Density and mean nearest-neighbour distance for a set of crystals of space group Pmm2

We calculated density and mean nearest-neighbour distance for 11 crystals of space group Pmm2 with PBEsol. VASP was used for all runs. The results are listed below.

```
crystal     density (g/cm³)  mean nearest-neighbour distance (Å)
Co2Ni2As3P            7.764                               2.3268
Zn3Co3As2             8.023                               2.3284
TiSnPb2O6             8.547                               2.0483
Ag2AuPd              13.376                               2.7989
NaLiMn2O4             4.178                               1.9876
BaCaPI                3.150                               2.9003
ZrSi3Ge3C             4.348                               2.1766
In2AsP                5.202                               2.5814
GaIn3SbP3             5.036                               2.5031
TiNbAl4Ni2            5.348                               2.5421
HfTiSi2               7.282                               2.5697
```

In this table the density and the mean nearest-neighbour distance show no clear relation. Ag2AuPd and BaCaPI mark the two ends of the density range. The value is 13.376 g/cm³ for Ag2AuPd and 3.150 g/cm³ for BaCaPI.